## Computed ionisation energy and minimum direct gap for films that contain aluminium

The following table gives calculated values for 6 films that contain aluminium. The ionisation energy and minimum direct gap were computed with PBE, and all runs were performed with GPAW.

```
crystal              crystal structure                   film  ionisation energy (eV)  minimum direct gap (eV)
Al3Ga3Bi2SbAs3(010)                 Cm                 12.8 Å                    4.46                    0.762
Al2GaSbAs2(11-20)                 P3m1                  4.2 Å                    5.35                    1.721
Al2BiAs(11-20)                     R3m                  4.3 Å                    5.08                    1.687
Al5B5P2N8(11-20)                     –  7 Å, P at the surface                    5.32                    1.867
AlBAs2(11-20)                      R3m                 16.7 Å                    4.65                    0.705
Al3GaAs3P(010)                      Cm                 10.0 Å                    5.20                    1.210
```

- The largest minimum direct gap in the table belongs to Al5B5P2N8(11-20) (1.867 eV), the smallest to AlBAs2(11-20) (0.705 eV).
- A larger minimum direct gap is, for the most part, accompanied by a higher ionisation energy.
- Al3Ga3Bi2SbAs3(010) and AlBAs2(11-20) form an exception: the larger minimum direct gap belongs to Al3Ga3Bi2SbAs3(010) (0.762 eV, compared with 0.705 eV), whereas its ionisation energy (4.46 eV) is lower than that of AlBAs2(11-20) (4.65 eV).